Listed below are 11 point defects in crystals that contain silicon. Their change in volume per atom and distance to the site's neighbours were calculated in the unnamed plane-wave code with PBEsol.

```
crystal	crystal structure	defect	change in volume (%)	mean distance to neighbours (Å)
Si7Ge	Pm	As-doped, cell of 32 atoms	0.379	2.4436
ZnSiP2	I-42d	In-doped, cell of 32 atoms	2.078	2.4894
Si3Ge5Pb2	I-4m2	4% P	-0.269	2.5203
Si4Ge	R-3m	Sb-doped, cell of 40 atoms	1.169	2.5684
Si3Ge4Sn	I2_12_12_1	In-doped, cell of 32 atoms	1.740	2.5880
SrSiO3	cubic perovskite	K-doped, cell of 40 atoms	-0.100	2.6101
Ag2HgSiS4	I-42m	In-doped, cell of 32 atoms	0.900	2.6118
Si	Ia-3	3.12% Bi	2.318	2.6867
ZnSiSb2	R3m	Ge-doped, cell of 52 atoms	0.268	2.7174
Si3Ge5Sn2	Imm2	Bi-doped, cell of 30 atoms	3.676	2.7368
Zr3TiPt4Si4	Pm	Pd-doped, cell of 24 atoms	-0.029	2.7971
```

Between distance to the site's neighbours and change in volume per atom there is no clear trend in these data. Change in volume per atom is largest for Bi-doped Si3Ge5Sn2 (3.676 %) and smallest for Si3Ge5Pb2 with 4% P (−0.269 %).